Calculated Fermi velocity and degree of spin polarisation near the Fermi level across crystals of two elements

For 8 crystals of two elements, the table gives the Fermi velocity and degree of spin polarisation near the Fermi level that VASP yields at the revTPSS level. The crystal structures stem from an earlier PBEsol relaxation. The mean atomic mass does not come from the calculations but follows from the formula.

```
crystal           mean Fermi velocity (×10⁵ m/s)  degree of spin polarisation (%)  mean atomic mass (u)
Ni3Pt (Cmmm)                               2.648                               67                    93
CoPt (WC type)                             3.961                               63                   127
MnAl (P4/mmm)                              4.830                               41                    41
CoCu3 (Imm2)                               2.931                               53                    62
CoNi (CsCl type)                           2.305                               83                    59
CoCu (P3m1)                                5.097                               38                    61
FeCo (Cmme)                                3.227                               60                    57
CoAg (P3m1)                                4.944                               47                    83
```

Where the degree of spin polarisation near the Fermi level is higher, the Fermi velocity is usually lower. One exception involves CoPt and CoCu3. The degree of spin polarisation near the Fermi level of CoPt is higher (63 % against 53 %), but its Fermi velocity is higher (3.961 ×10⁵ m/s against 2.931 ×10⁵ m/s). The degree of spin polarisation near the Fermi level ranges from 38 % for CoCu to 83 % for CoNi.